### The volume per atom, minimum direct gap and formation energy of crystals that contain phosphorus

The table lists the volume per atom, minimum direct gap and formation energy of 11 crystals that contain phosphorus. The values were calculated with PBE+D3 in SIESTA.

\begin{tabular}{lrrr}
\hline
crystal & volume per atom (Å³) & minimum direct gap (eV) & formation energy (eV/atom) \\
\hline
SnPbP2 (R3m) & 31.870 & 0.6 & 0.09 \\
GaIn3P4 (P-43m) & 24.910 & 0.8 & -0.28 \\
AlIn3P4 (P-43m) & 24.789 & 1.2 & -0.34 \\
Ga3SbAsP (Imm2) & 24.652 & 0.2 & -0.28 \\
AlGaIn2P4 (Cm) & 23.439 & 1.1 & -0.36 \\
Ga3InAsP3 (Amm2) & 22.898 & 0.8 & -0.36 \\
AlGa2InP4 (P3m1) & 22.130 & 0.9 & -0.41 \\
In3BP4 (P-43m) & 21.913 & 1.0 & -0.11 \\
Al7InP8 (R3m) & 21.437 & 2.0 & -0.58 \\
Al7GaP8 (R3m) & 20.806 & 2.2 & -0.62 \\
P2O5 (Fdd2) & 12.485 & 5.2 & -1.81 \\
\hline
\end{tabular}

Among these crystals, the volume per atom is largest for SnPbP2 and smallest for P2O5. The values are 31.870 Å³ and 12.485 Å³. The table shows a tendency. The higher the formation energy, the larger the volume per atom, in most cases. In3BP4 and AlIn3P4 are an exception. In3BP4 has the higher formation energy (-0.11 eV/atom against -0.34 eV/atom). Yet its volume per atom is smaller, at 21.913 Å³ against 24.789 Å³.